Calculated elastic constant C44 and bulk modulus of crystals that contain tellurium

Calculations with r2SCAN in the unnamed code give the elastic constant C44 and bulk modulus of the 9 crystals that contain tellurium shown in the table. Unlike the other quantities, the mean atomic mass is taken from the formula rather than calculated.

| crystal | structure | C44 (GPa) | bulk modulus (GPa) | mean atomic mass (u) |
|---|---|---|---|---|
| ZrTeO | P2_13 | 52.96 | 117.38 | 78.27 |
| InAuTe2 | I-42d | 22.91 | 48.83 | 141.75 |
| Cu4GeTe5 | R-3m | 39.27 | 72.59 | 96.48 |
| ZnTe | zinc blende | 33.70 | 49.76 | 96.49 |
| Pt4GeTe5 | R-3m | 70.85 | 105.40 | 149.09 |
| Na2Te | P6_3/mmc | 12.59 | 22.27 | 57.86 |
| Zn5CdTe6 | P3m1 | 18.04 | 47.36 | 100.41 |
| AgInTe2 | I-42d | 19.89 | 41.57 | 119.47 |
| PtTeS | F-43m | 31.87 | 50.71 | 118.25 |

Pt4GeTe5 has the highest elastic constant C44 in the table, at 70.85 GPa, and Na2Te the lowest, at 12.59 GPa. Bulk modulus and elastic constant C44 tend to rise together, a higher bulk modulus mostly going with a higher elastic constant C44. Although the bulk modulus of ZrTeO is higher than that of Pt4GeTe5 (117.38 GPa against 105.40 GPa), its elastic constant C44 is lower (52.96 GPa against 70.85 GPa).